Volume per atom and density for a set of crystals of four elements

So far, 14 crystals of four elements have been calculated with PBE in SIESTA, and their volume per atom and density are listed in the table. As for the mean atomic mass, it is given by the formula rather than computed.

```
crystal     structure  volume per atom (Å³)  density (g/cm³)  mean atomic mass (u)
MgZn2CdO4        Amm2                 14.12             4.87                 41.43
Nb4Ru2CN        P-3m1                 13.92             8.95                 74.97
Ga2In3SbN6       P3m1                 15.51             6.16                 57.48
K2InAuI6       P4/mmm                 42.51             4.50                115.14
Au4GePbP4        Amm2                 21.08             9.38                119.16
CoNiPtW          Pmmm                 13.14            15.69                124.14
AlGaP2O8           C2                 14.03             2.83                 23.89
Na4SiCS6           C2                 22.85             1.96                 27.03
Y2Sc3InSb6         Cm                 28.03             5.72                 96.50
Al4SbAs2P          Pm                 24.73             3.45                 51.31
AlGeAsSe       P4/mmm                 20.81             5.06                 63.38
Mg4Te2SeS         R3m                 29.75             3.23                 57.93
ZrSnPb2O6      P4/mmm                 14.51             8.25                 72.03
Sr2ZrTiO6        I4/m                 13.25             5.14                 41.03
```

Among these crystals, CoNiPtW has the highest density (15.69 g/cm³) and Na4SiCS6 the lowest (1.96 g/cm³). Looking across the table, density and mean atomic mass tend to rise together, although the trend is not strict. For Ga2In3SbN6 and K2InAuI6, things go the other way: Ga2In3SbN6 leads in density with 6.16 g/cm³ against 4.50 g/cm³, but its mean atomic mass is lower, at 57.48 u compared with 115.14 u. The lower density of K2InAuI6 compared with Ga2In3SbN6 comes from the volume per atom, 42.51 Å³ against 15.51 Å³. That outweighs the heavier atoms of K2InAuI6, since density is mean atomic mass divided by volume per atom.